Logged here are 9 sheets that contain molybdenum with their effective hole mass, band gap and energy above the bulk, computed at the PBE+D3(BJ) level using the unnamed code.

| crystal | form | hole mass (mₑ) | band gap (eV) | energy above the bulk (J/m²) |
|---|---|---|---|---|
| WMoSe4 | 4 layers | 0.857 | 0.895 | 0.6 |
| Mo3TeSeS4 | 3 layers | 1.348 | 0.552 | 0.6 |
| WMoSe3S | 2 layers | 1.224 | 1.074 | 0.6 |
| WMoSe2S2 | 5 layers | 0.794 | 0.864 | 0.6 |
| MoSe2 | 2 layers | 1.297 | 1.101 | 0.6 |
| W2MoSeS5 | 2 layers | 0.945 | 1.257 | 0.6 |
| NbReMoS6 | 2 layers | 1.229 | 0.795 | 0.6 |
| Mo3Se2S4 | single layer | 0.636 | 1.706 | 0.5 |
| MoS2 | single layer | 0.577 | 1.778 | 0.5 |

The band gap is largest for MoS2 (1.778 eV) and smallest for Mo3TeSeS4 (0.552 eV). Taken across the table, the crystals with the larger band gap mostly show the lower energy above the bulk.